Summary of elastic constant C13, bulk modulus and elastic constant C33 for crystals of space group P4_2/mmc

The following table gives elastic constant C13, bulk modulus and elastic constant C33 for 10 crystals of space group P4_2/mmc. These are calculated values, obtained with UPET 0.3.1 at the PET-OMat-S level.

| crystal | C13 (GPa) | bulk modulus (GPa) | C33 (GPa) |
|---|---|---|---|
| LiCuS | 53 | 70 | 111.4 |
| NiSe | 82 | 83 | 184.5 |
| PtSe | 100 | 104 | 227.9 |
| PtS | 105 | 112 | 255.3 |
| PdO | 140 | 158 | 309.9 |
| NiS | 102 | 109 | 225.0 |
| SnSe | 29 | 32 | 127.5 |
| CuO | 129 | 150 | 342.2 |
| PdSe | 89 | 74 | 160.9 |
| PdS | 103 | 95 | 205.5 |

There is a general tendency for the bulk modulus to be higher where the elastic constant C13 is higher. PdSe and NiSe are an exception: the elastic constant C13 of PdSe is higher (89 GPa against 82 GPa), but its bulk modulus of 74 GPa is lower than that of NiSe (83 GPa). Down one group of the periodic table, the elastic constant C13 climbs step by step: NiS 102 GPa, PdS 103 GPa, PtS 105 GPa.